### Single layers: minimum direct gap, effective electron mass and mean nearest-neighbour distance

Using CP2K with PBE+D4, the minimum direct gap, effective electron mass and mean nearest-neighbour distance were calculated for 6 single layers. The table below shows what came out.

```
crystal     minimum direct gap (eV)  electron mass (mₑ)  mean nearest-neighbour distance (Å)
Bi3SbTe6                      1.178               0.099                                3.069
InBi2SbTe6                    0.874               0.321                                3.019
InBi2SbSe6                    1.156               0.165                                2.805
Bi2S3                         1.572               0.328                                2.676
InBi2SbS6                     1.355               0.210                                2.666
SbPO4                         4.093               1.452                                1.637
```

The crystal with the largest effective electron mass is SbPO4 (1.452 mₑ), and the one with the smallest effective electron mass is Bi3SbTe6 (0.099 mₑ). As a rule, crystals with a larger mean nearest-neighbour distance have a smaller effective electron mass, though the rule does not hold in every case. One exception is given by InBi2SbTe6 and InBi2SbSe6, with values of mean nearest-neighbour distance of 3.019 Å and 2.805 Å and values of effective electron mass of 0.321 mₑ and 0.165 mₑ. Here the crystal with the larger mean nearest-neighbour distance, InBi2SbTe6, has the larger effective electron mass.